## Films with (100) faces: density of states near the Fermi level and work function

The following table holds 8 films with (100) faces. For each of them the density of states near the Fermi level and work function were calculated with optB88-vdW, and the program used was CP2K 2026.2. We did not relax the structures with the same method: that step had already been done with PBE.

```
crystal        crystal structure    film  DOS within 0.2 eV of the Fermi level (states/eV per atom)  work function (eV)
TiPtSi2(100)              Pmn2_1   8.1 Å                                                       0.48               4.687
ZrHfGe2(100)                Pmmn   4.0 Å                                                       1.03               3.736
Ti3NbN4(100)              I4/mmm  10.7 Å                                                       0.44               3.344
Pt3Ge2(100)                 Cmcm   7.1 Å                                                       0.48               5.081
CaPd2Ge2(100)             I4/mmm   4.4 Å                                                       0.66               4.277
WMoSi4(100)                 C2/m  15.7 Å                                                       0.29               4.699
MoSiGe(100)                 I4mm   8.2 Å                                                       0.66               4.862
WP2(100)                    C2/m   7.4 Å                                                       0.55               4.972
```

The work function is largest for Pt3Ge2(100), at 5.081 eV, and smallest for Ti3NbN4(100), at 3.344 eV. In this table, the density of states near the Fermi level and the work function show no clear relation to each other.